**Computed electronic permittivity, volume per atom and effective electron mass of crystals that contain tin**

Calculations with PBEsol in VASP gave electronic permittivity, volume per atom and effective electron mass for 13 crystals that contain tin. The table collects the results.

| crystal | structure | electronic relative permittivity | volume per atom (Å³) | electron mass (mₑ) |
|---|---|---|---|---|
| ZrSn3C4 | P-43m | 11.10 | 16.067 | 0.39 |
| ZrHf2SnO8 | I-42m | 5.22 | 11.089 | 0.86 |
| SiSn3O8 | P2 | 4.50 | 10.819 | 0.21 |
| SnSiO4 | I4_1/a | 4.47 | 9.778 | 0.27 |
| Hf2SiSnO8 | Pm | 4.46 | 11.167 | 0.43 |
| SrSnO3 | I4/mcm | 4.42 | 13.266 | 0.29 |
| GeSnO4 | I-4m2 | 4.19 | 12.173 | 0.23 |
| Li2SnBr4Cl2 | I4/mmm | 3.66 | 28.203 | 0.30 |
| Ti2SnO6 | C222 | 3.18 | 20.903 | 1.58 |
| Rb2SnBr2Cl4 | I4/mmm | 3.16 | 30.233 | 0.41 |
| Rb2SnBrCl5 | I4mm | 3.06 | 29.450 | 0.44 |
| SnO2 | C222_1 | 3.01 | 22.562 | 0.47 |
| CsKSnF6 | P3m1 | 2.22 | 17.520 | 0.67 |

Of the crystals in the table, ZrSn3C4 has the highest electronic permittivity, at 11.10. The lowest electronic permittivity belongs to CsKSnF6, at 2.22. In most pairs of crystals, the one with the higher electronic permittivity has the smaller volume per atom. Compare ZrSn3C4 with SnSiO4. The electronic permittivity of ZrSn3C4 is higher: 11.10 against 4.47. The volume per atom of ZrSn3C4 is larger: 16.067 Å³ against 9.778 Å³. Compare Ti2SnO6 and Rb2SnBr2Cl4. Their electronic permittivity is almost equal: 3.18 and 3.16. Their volume per atom is not: 20.903 Å³ and 30.233 Å³.